Crystals of space group P1 that contain oxygen compared by mean nearest-neighbour distance, band gap and density

We calculated the mean nearest-neighbour distance, band gap and density for 12 crystals of space group P1 that contain oxygen, using PBEsol in VASP, and collected the results in the table that follows. The mean atomic mass is just the formula worked out, not something the calculations produce.

| crystal | mean nearest-neighbour distance (Å) | band gap (eV) | density (g/cm³) | mean atomic mass (u) |
|---|---|---|---|---|
| ZrW3O8 | 2.03 | 0.00 | 10.166 | 64.23 |
| TaNb3N4O4 | 2.01 | 1.60 | 7.600 | 48.31 |
| Ge2SnS2O4 | 1.88 | 1.67 | 4.118 | 43.57 |
| Li3AlGa2S3O3 | 2.01 | 2.39 | 3.548 | 27.62 |
| Li3AgC2O6 | 1.52 | 2.50 | 3.203 | 20.73 |
| CaMgGe4O10 | 1.83 | 2.59 | 4.869 | 32.18 |
| TiSiGe2N4O2 | 1.74 | 2.67 | 3.670 | 30.92 |
| KNaGa2O4 | 2.12 | 2.95 | 4.849 | 33.19 |
| ZrSiGeSnO8 | 1.73 | 3.24 | 2.987 | 36.55 |
| Na2Ga2Si3GeO12 | 1.75 | 3.89 | 4.111 | 26.71 |
| ZrSi2GeO8 | 1.68 | 4.53 | 2.807 | 29.00 |
| SiGeC2O8 | 1.46 | 4.74 | 2.843 | 21.06 |

Of all the crystals here, the mean nearest-neighbour distance is largest for KNaGa2O4 (2.12 Å) and smallest for SiGeC2O8 (1.46 Å). Looking across the table, a higher density tends to come with a larger mean nearest-neighbour distance. Compare CaMgGe4O10 with Li3AlGa2S3O3. The density is higher for CaMgGe4O10 (4.869 g/cm³ against 3.548 g/cm³), but the mean nearest-neighbour distance of CaMgGe4O10 is smaller (1.83 Å against 2.01 Å). These calculations don't tell us whether all of these crystals can actually be made, and some of them exist only on paper.